Change in volume per atom and distance to the site's neighbours of point defects in crystals that contain nitrogen

We calculated change in volume per atom and distance to the site's neighbours for 19 point defects in crystals that contain nitrogen with SevenNet-l3i5, using SevenNet. The table gives the results.

```
crystal     crystal structure                                                               defect  change in volume (%)  mean distance to neighbours (Å)
NaNO3                    R-3c                                           Ge-doped, cell of 30 atoms                  5.61                            1.707
Si2GeN4                  Imma                                            S-doped, cell of 28 atoms                  5.13                            2.226
Ge3N4                   Fd-3m                                                             8.33% In                  2.71                            2.080
TaVN2                     P-6                                                             16.7% Sb                  2.36                            2.331
Si3N4                    P31c                                           Na-doped, cell of 56 atoms                  2.29                            2.137
ScTiN2                 P4/mmm                                           Pb-doped, cell of 32 atoms                  1.91                            2.256
TiSiN2O                    Cc                                           Al-doped, cell of 30 atoms                  1.72                            1.838
Y3In2N5                  R-3m                                           Pb-doped, cell of 30 atoms                  1.59                            2.492
ZrMoN2                    P-6                                                             11.1% Pb                  1.35                            2.586
Hf2TaNbN4               P-6m2                                           Sn-doped, cell of 32 atoms                  1.28                            2.410
Al2PN                     R3m  S-doped, −1.5% biaxial strain in the (0001) plane, cell of 28 atoms                  0.86                            2.334
YScGa4N6                   Cm                                                              8.33% C                  0.78                            2.167
AlGa2In3N6                 Cm                                            C-doped, cell of 36 atoms                  0.45                            2.011
B4AsPN2                    P1                                                              12.5% C                  0.42                            1.523
HfTi2N3                 P-3m1                                           Zr-doped, cell of 24 atoms                  0.21                            2.257
HfNb5N6                 P-6m2                                                              16.7% O                  0.15                            2.326
InN                  wurtzite  C-doped, −1.5% biaxial strain in the (0001) plane, cell of 36 atoms                  0.05                            2.132
Nb2VN3                  P-6m2                                                             8.33% Ta                 -0.10                            2.210
Si5SnN8                    Pm                                            B-doped, cell of 28 atoms                 -2.67                            1.687
```

There is no evident relation between the distance to the site's neighbours and the change in volume per atom among the crystals listed. For Ge-doped NaNO3 and B-doped Si5SnN8, the distance to the site's neighbours is nearly equal (1.707 Å, 1.687 Å), whereas the change in volume per atom is clearly not (5.61 %, -2.67 %).